For 14 point defects in crystals that contain gallium, the maximum shift of a host atom and outward shift of the neighbours were calculated in UPET at the PET-OMat-S level and are listed in the table.

<table>
<tr><th>crystal</th><th>crystal structure</th><th>defect</th><th>max. shift of a host atom (Å)</th><th>mean outward shift of neighbours (Å)</th></tr>
<tr><td>Ga2SeS2</td><td>I4_1md</td><td>Ga vacancy, cell of 39 atoms</td><td>1.061</td><td>−0.300</td></tr>
<tr><td>Ga2B3N5</td><td>Cm</td><td>N vacancy (site 2 of 5), cell of 29 atoms</td><td>0.310</td><td>0.302</td></tr>
<tr><td>Al4Ga3InN8</td><td>Pm</td><td>Ga-on-Al antisite (site 1 of 4), cell of 32 atoms</td><td>0.057</td><td>0.051</td></tr>
<tr><td>Al3GaO6</td><td>R3</td><td>Ga vacancy, cell of 39 atoms</td><td>0.217</td><td>0.133</td></tr>
<tr><td>Al2Ga2InSb5</td><td>R3m</td><td>Sb-on-Ga antisite (site 1 of 2), cell of 30 atoms</td><td>0.268</td><td>0.249</td></tr>
<tr><td>Al2Ga5Sb7</td><td>Imm2</td><td>Al vacancy, cell of 27 atoms</td><td>0.412</td><td>−0.266</td></tr>
<tr><td>Ga2O3</td><td>C2/m</td><td>Ga vacancy (4-fold site), cell of 29 atoms</td><td>0.168</td><td>0.073</td></tr>
<tr><td>AlGaNi2</td><td>Heusler</td><td>Al-on-Ni antisite, cell of 32 atoms</td><td>0.117</td><td>0.105</td></tr>
<tr><td>Ga7Sb2As4P</td><td>R3m</td><td>Sb-on-As antisite (site 2 of 4), cell of 42 atoms</td><td>0.166</td><td>0.133</td></tr>
<tr><td>Ga2InAs3</td><td>P3m1</td><td>In-on-As antisite (next to 3 Ga and 1 In), cell of 24 atoms</td><td>0.168</td><td>0.117</td></tr>
<tr><td>Ga2In2AsP3</td><td>R3m</td><td>Ga vacancy (next to 4 P), cell of 31 atoms</td><td>0.404</td><td>−0.087</td></tr>
<tr><td>Y2AlGa2InN6</td><td>P1</td><td>N vacancy (site 4 of 6), cell of 35 atoms</td><td>0.220</td><td>−0.050</td></tr>
<tr><td>Sc3GaC</td><td>Pm-3m</td><td>Sc-on-Ga antisite, cell of 35 atoms</td><td>0.109</td><td>0.085</td></tr>
<tr><td>GaIn2SbAs2</td><td>P3m1</td><td>As-on-Sb antisite, cell of 24 atoms</td><td>0.164</td><td>−0.127</td></tr>
</table>

The largest outward shift of the neighbours in the table belongs to the N vacancy in Ga2B3N5 (0.302 Å), the smallest to the Ga vacancy in Ga2SeS2 (−0.300 Å). The maximum shift of a host atom varies without a clear pattern when the crystals are ordered by outward shift of the neighbours.